### Crystals that contain selenium: computed minimum direct gap and refractive index

The table summarizes the minimum direct gap and refractive index computed for 7 crystals that contain selenium, using the PBEsol method as implemented in Quantum ESPRESSO 7.5. The mean atomic mass column is determined by the formula of each crystal, not by the calculations.

| crystal | minimum direct gap (eV) | mean atomic mass (u) | long-wavelength refractive index |
|---|---|---|---|
| RbAu3Se2 (P-3m1) | 1.6 | 139.05 | 2.73 |
| TaTl3Se4 (I-43m) | 2.0 | 138.75 | 2.90 |
| ZnGa2Se4 (I-4) | 1.4 | 74.39 | 2.84 |
| LiInSe2 (Pna2_1) | 1.6 | 69.93 | 2.45 |
| Zn3CdSeS3 (Pm) | 1.5 | 60.46 | 2.54 |
| Mg4TeSe3 (P-43m) | 2.0 | 57.72 | 2.25 |
| Mg3Se2S (P3m1) | 2.6 | 43.82 | 2.14 |

With 2.90, the refractive index of TaTl3Se4 is the highest in the set. The lowest refractive index, 2.14, is calculated for Mg3Se2S. A broad positive correlation between refractive index and mean atomic mass is observed, with a higher refractive index mostly going together with a higher mean atomic mass. One counterexample is found in TaTl3Se4, whose refractive index is higher than that of RbAu3Se2 (2.90 against 2.73) while its mean atomic mass is lower (138.75 u against 139.05 u).